The table lists the density, maximum zone-centre phonon frequency without LO shift and minimum optical phonon frequency of 7 crystals of space group R-3m. All values were calculated with PET-OMat-S in UPET 0.3.1.

```
crystal	density (g/cm³)	max. phonon at Γ, no LO shift (cm⁻¹)	min. optical phonon at Γ (cm⁻¹)
SmLuTe2	8.2	147.76	54
Co2Ni4Pd	9.4	290.20	61
NiSnTe2	7.4	166.78	66
ZrRuN2	8.6	595.38	73
Cr3In2	7.8	336.39	78
W2SiC	13.0	642.63	89
TiTa2C2	11.5	641.02	92
```

The density is highest for W2SiC and lowest for NiSnTe2. The two values are 13.0 g/cm³ and 7.4 g/cm³. In most cases, where the density is higher, the maximum zone-centre phonon frequency without LO shift is higher. The trend fails for SmLuTe2 against NiSnTe2. Density: 8.2 g/cm³ and 7.4 g/cm³. Maximum zone-centre phonon frequency without LO shift: 147.76 cm⁻¹ and 166.78 cm⁻¹. The maximum zone-centre phonon frequency without LO shift of SmLuTe2 is lower despite the higher density.